Sheets that contain vanadium compared by net spin moment per atom and work function

We use GPAW 26.7.0 to calculate, with LDA, the net spin moment per atom and work function of 11 sheets that contain vanadium. The table collects the results. PBE+D3(BJ) supplies the relaxed structures on which these calculations rest.

```json
[
  {"crystal": "TiVTe4", "form": "2 layers", "net moment per atom (μB)": 0.15, "work function (eV)": 4.9},
  {"crystal": "VSe2", "form": "single layer", "net moment per atom (μB)": 0.00, "work function (eV)": 5.3},
  {"crystal": "VCl3", "form": "2 layers", "net moment per atom (μB)": 0.50, "work function (eV)": 5.8},
  {"crystal": "VSnS4", "form": "2 layers", "net moment per atom (μB)": 0.10, "work function (eV)": 6.2},
  {"crystal": "HfVTe4", "form": "single layer", "net moment per atom (μB)": 0.22, "work function (eV)": 5.0},
  {"crystal": "VAlSe4", "form": "2 layers", "net moment per atom (μB)": 0.00, "work function (eV)": 5.8},
  {"crystal": "VRhGe2Te6", "form": "2 layers", "net moment per atom (μB)": 0.20, "work function (eV)": 5.0},
  {"crystal": "VTe2", "form": "single layer", "net moment per atom (μB)": 0.09, "work function (eV)": 4.7},
  {"crystal": "Hf2VSe6", "form": "single layer", "net moment per atom (μB)": 0.13, "work function (eV)": 5.6},
  {"crystal": "VS2", "form": "2 layers", "net moment per atom (μB)": 0.00, "work function (eV)": 5.8},
  {"crystal": "TaVSnS6", "form": "single layer", "net moment per atom (μB)": 0.11, "work function (eV)": 5.8}
]
```

Here the net spin moment per atom gives no clear guide to the work function. On average, the net spin moment per atom is 0.04 μB for the 3 crystals that contain selenium and 0.17 μB for the others.